**Defect formation energy and density of states near the Fermi level of point defects in crystals that contain chromium**

For 17 point defects in crystals that contain chromium, the table gives the defect formation energy and density of states near the Fermi level. The calculations used PBE as implemented in VASP.

```
crystal    crystal structure                               defect  defect formation energy (eV)  DOS within 0.4 eV of the Fermi level (states/eV per atom)
NbCrC2                  R-3m          C vacancy, cell of 27 atoms                          -0.6                                                       0.57
Cr2TeSe                P-3m1  Se-on-Te antisite, cell of 32 atoms                          -0.5                                                       0.54
HfNbCrN3                P3m1         Cr vacancy, cell of 23 atoms                          -0.3                                                       0.27
Nb2CrWN2                P4mm   Nb-on-W antisite, cell of 24 atoms                          -0.2                                                       0.36
CrMoCN                  Pmm2  Mo-on-Cr antisite, cell of 32 atoms                           0.0                                                       0.44
CrWMo2N4               P-3m1  Mo-on-Cr antisite, cell of 32 atoms                           0.5                                                       0.48
Cr3Si                  Pm-3n  Si-on-Cr antisite, cell of 32 atoms                           0.5                                                       0.73
Cr2FeS4               spinel         Fe vacancy, cell of 27 atoms                           0.7                                                       0.44
NbCr2            cubic Laves  Nb-on-Cr antisite, cell of 24 atoms                           0.8                                                       0.99
NbCrW2P2                P4mm  Cr-on-Nb antisite, cell of 24 atoms                           0.9                                                       0.62
HfTaCr4N6               P3m1  Cr-on-Ta antisite, cell of 48 atoms                           1.0                                                       0.55
CrSb2                 I4/mcm         Sb vacancy, cell of 23 atoms                           1.2                                                       0.74
CrSi2                 I4/mmm  Cr-on-Si antisite, cell of 27 atoms                           1.5                                                       0.32
Nb2CrB2               P4/mbm         Cr vacancy, cell of 29 atoms                           2.2                                                       0.38
Ti4Cr2CN               P-3m1          N vacancy, cell of 31 atoms                           3.6                                                       0.82
Cr2HgS4               spinel         Cr vacancy, cell of 27 atoms                           3.8                                                       0.31
TiCrS4                  Cmmm         Cr vacancy, cell of 23 atoms                           4.0                                                       0.52
```

No clear relation between the defect formation energy and the density of states near the Fermi level is apparent in these data. The density of states near the Fermi level ranges from 0.27 states/eV per atom for the Cr vacancy in HfNbCrN3 to 0.99 states/eV per atom for the Nb-on-Cr antisite in NbCr2.

We consider neutral defects only. The energies assume that atoms are exchanged with the pure elements.